The maximum zone-centre phonon frequency without LO shift and elastic constant C12 of 13 crystals that contain magnesium are listed in the table below. All values were calculated with PET-OMAD-S in UPET.

```
crystal	max. phonon at Γ, no LO shift (cm⁻¹)	C12 (GPa)
CaMg2N2 (P-3m1)	502	69
Li6MgCl8 (Fm-3m)	395	18
Mg2BeAsP (P3m1)	392	39
SrMg2AsP (P4mm)	387	10
Mg4PBr5 (P-62m)	376	32
MgHfP2 (R-3m)	330	46
Mg2HgAsP (P3m1)	284	58
MgGeTeSe (P4/mmm)	253	53
MgS (rock salt)	250	35
Mg2Cd3Ag3 (P-6m2)	250	53
MgPtSb (half-Heusler)	239	76
MgCdAsCl (P-6m2)	216	53
Mg2Sn2As3 (R3m)	207	34
```

No clear relation between maximum zone-centre phonon frequency without LO shift and elastic constant C12 is apparent in this table. Despite almost equal maximum zone-centre phonon frequencies without LO shift, 392 cm⁻¹ for Mg2BeAsP and 387 cm⁻¹ for SrMg2AsP, the two differ markedly in elastic constant C12: 39 GPa against 10 GPa.